Below are formation energy, band gap and lattice parameter a of 10 crystals of space group Pmn2_1. None of the values is measured. They were computed in VASP with r2SCAN+rVV10.

```
crystal     formation energy (eV/atom)  band gap (eV)  a (Å)
In2AsP                         -0.3465            0.5  4.234
W2Se3S                         -0.6909            1.1  3.264
Ga2AsP                         -0.4652            1.6  3.923
Pb2TeSe                        -0.5631            0.7  4.473
SnO                            -1.3587            1.6  3.312
Sn2TeSe                        -0.3588            0.6  4.269
TiCo2MoSi2                     -0.6506            0.0  3.559
HfCo2MoSi2                     -0.6634            0.0  3.613
Ga2SbAs                        -0.2926            0.4  4.168
GePbSe2                        -0.4045            0.5  4.101
```

The lattice parameter a and the formation energy tend to rise together. Crystals with a larger lattice parameter a mostly have a higher formation energy. Pb2TeSe goes against this trend. Its lattice parameter a is larger than that of Ga2SbAs, 4.473 Å against 4.168 Å. Yet its formation energy is lower, -0.5631 eV/atom against -0.2926 eV/atom. By lattice parameter a, W2Se3S and SnO are almost equal, at 3.264 Å and 3.312 Å. By formation energy, they are not, at -0.6909 eV/atom and -1.3587 eV/atom. Mean formation energy: -0.3681 eV/atom for the 3 crystals that contain arsenic, -0.6700 eV/atom for all others.